Young's modulus and elastic constant C44 in crystals that contain scandium

We use VASP to calculate, with AM05, the Young's modulus and elastic constant C44 of 8 crystals that contain scandium. The table collects the results. The mean atomic mass does not come from the calculations. It follows from the formula.

| crystal | Young's modulus (GPa) | mean atomic mass (u) | C44 (GPa) |
|---|---|---|---|
| ScN (rock salt) | 393.5 | 29.48 | 169.32 |
| ScPt3 (Cu3Au type) | 286.1 | 157.55 | 136.98 |
| ScRu (CsCl type) | 153.0 | 73.01 | 48.41 |
| ScGaCu2O4 (P-3m1) | 135.6 | 38.22 | 23.49 |
| ScGa3 (Cu3Au type) | 118.6 | 63.53 | 45.06 |
| ScIn3 (Cu3Au type) | 74.0 | 97.35 | 28.15 |
| ScH2F (P4/mmm) | 55.1 | 16.49 | 13.63 |
| Mg3Sc (Cu3Au type) | 45.4 | 29.47 | 45.93 |

We find the highest Young's modulus for ScN, at 393.5 GPa, and the lowest Young's modulus for Mg3Sc, at 45.4 GPa. The Young's modulus and the elastic constant C44 mostly go up together in this table. The tendency fails for ScGaCu2O4 against Mg3Sc: the Young's modulus of ScGaCu2O4 is higher (135.6 GPa versus 45.4 GPa), and still its elastic constant C44 is lower (23.49 GPa versus 45.93 GPa).